The table lists the calculated minimum direct gap, electron affinity and mean nearest-neighbour distance of 16 films that contain beryllium, obtained with PBE in VASP 6.6.1.

| crystal | crystal structure | film | minimum direct gap (eV) | electron affinity (eV) | mean nearest-neighbour distance (Å) |
|---|---|---|---|---|---|
| LiBeAs(100) | P4/nmm | 5.6 Å | 0.7 | 3.756 | 2.36 |
| LiBeP(100) | P4/nmm | 5.4 Å | 0.9 | 3.697 | 2.27 |
| Zn2BeHg2Te5(11-20) | R3m | 8.8 Å | 1.1 | 4.027 | 2.63 |
| BeCd2Se2S(010) | Imm2 | 18.4 Å | 1.2 | 4.177 | 2.35 |
| Be2Cd2TeS3(11-20) | P3m1 | 9.8 Å | 1.3 | 3.771 | 2.29 |
| MgBe2Pb2S5(100) | C2/m | 12.9 Å | 1.5 | 4.493 | 2.29 |
| CaBe2CS(11-20) | P3m1 | 6.9 Å | 2.0 | 1.538 | 1.92 |
| BeTe(11-20) | wurtzite | 14.0 Å | 2.3 | 3.157 | 2.42 |
| Zn4BeSe5(100) | I-4m2 | 4.0 Å | 2.5 | 3.264 | 2.33 |
| ZnBeSe2(110) | I-42d | 9.7 Å | 2.6 | 3.368 | 2.27 |
| ZnBeO2(110) | I-42d | 9.1 Å | 2.8 | 3.664 | 1.70 |
| Be3Se2S(11-20) | – | 11 Å, S at the surface | 3.1 | 2.890 | 2.13 |
| Be3Se2O(11-20) | – | 11 Å, O at the surface | 3.2 | 2.018 | 1.95 |
| ZnBeTeS(11-20) | R3m | 3.9 Å | 3.2 | 2.852 | 2.20 |
| MgBeO2(11-20) | P3m1 | 6.1 Å | 3.5 | 2.107 | 1.65 |
| MgBe3O4(010) | Cm | 4.3 Å | 3.6 | 2.177 | 1.61 |

In most cases the minimum direct gap is smaller where the mean nearest-neighbour distance is larger. BeTe(11-20) departs from this: its mean nearest-neighbour distance is larger than that of LiBeP(100) (2.42 Å against 2.27 Å), yet its minimum direct gap is larger (2.3 eV against 0.9 eV). The 4 crystals that contain oxygen have a mean minimum direct gap of 3.3 eV, the others one of 1.9 eV.